# Values of transverse speed of sound, longitudinal speed of sound and bulk modulus for crystals that contain hafnium

Calculations with PET-OMat-S in UPET 0.3.1 gave transverse speed of sound, longitudinal speed of sound and bulk modulus for 12 crystals that contain hafnium. The table collects the results.

| crystal | structure | transverse speed of sound (km/s) | longitudinal speed of sound (km/s) | bulk modulus (GPa) |
|---|---|---|---|---|
| HfAlC2 | P4/mmm | 3.8 | 6.58 | 199 |
| Hf2NiRu | Immm | 2.0 | 4.30 | 168 |
| HfNbAs4 | Cm | 2.6 | 4.51 | 95 |
| HfTiSiGe | Pm | 3.1 | 5.42 | 137 |
| Hf2SiN4 | Imma | 3.2 | 6.06 | 207 |
| HfV7N8 | P2/m | 4.2 | 7.80 | 270 |
| HfTaNb2N4 | C2/m | 3.2 | 6.16 | 273 |
| HfNbO4 | P2_12_12 | 3.0 | 6.22 | 201 |
| ZrHf3 | P-6m2 | 2.1 | 3.87 | 102 |
| Hf2CrN3 | I4/mmm | 3.4 | 6.01 | 238 |
| HfTiV2O8 | P1 | 4.1 | 7.44 | 187 |
| HfTi2MoC4 | P2/m | 4.8 | 7.94 | 265 |

The longitudinal speed of sound is highest for HfTi2MoC4 (7.94 km/s). It is lowest for ZrHf3 (3.87 km/s). In most pairs of crystals, the one with the higher longitudinal speed of sound also has the higher transverse speed of sound. One exception is HfNbO4. Its longitudinal speed of sound of 6.22 km/s exceeds the 6.01 km/s of Hf2CrN3. Its transverse speed of sound, 3.0 km/s, is nevertheless lower than the 3.4 km/s of Hf2CrN3. Split the table by whether the crystals contain titanium. The 3 that do have a mean longitudinal speed of sound of 6.93 km/s. The others have a mean of 5.72 km/s.